Crystals that contain tellurium: mean nearest-neighbour distance, Young's modulus, maximum zone-centre phonon frequency without LO shift and minimum optical phonon frequency

The table holds calculated mean nearest-neighbour distance, Young's modulus, maximum zone-centre phonon frequency without LO shift and minimum optical phonon frequency. It covers 10 crystals that contain tellurium. The method is SevenNet-0, and the program is SevenNet.

| crystal | structure | mean nearest-neighbour distance (Å) | Young's modulus (GPa) | max. phonon at Γ, no LO shift (cm⁻¹) | min. optical phonon at Γ (cm⁻¹) |
|---|---|---|---|---|---|
| Te2SO9 | Cmmm | 1.798 | 228 | 850 | -755.21 |
| ZnSnTeSe | R3m | 2.729 | 38 | 191 | 25.49 |
| Zn5Te4Se | R3m | 2.618 | 44 | 194 | 27.75 |
| GaAuTeSe | R3m | 2.543 | 25 | 229 | 32.19 |
| CuSbTe2 | P-4m2 | 2.691 | 12 | 159 | 35.03 |
| MgCoTe4 | P2_1/c | 2.647 | 49 | 220 | 38.60 |
| YbPbTe2 | R-3m | 3.211 | 48 | 110 | 41.72 |
| Zn5Te3Se2 | Cm | 2.567 | 45 | 188 | 46.22 |
| Zn5Te2S3 | C2 | 2.435 | 48 | 246 | 62.22 |
| K2TiTeO6 | Amm2 | 2.055 | 192 | 683 | 128.72 |

In this table, Young's modulus and minimum optical phonon frequency show no clear relation. A negative value in the phonon table stands for an imaginary frequency. An imaginary frequency means the structure is not stable in this form.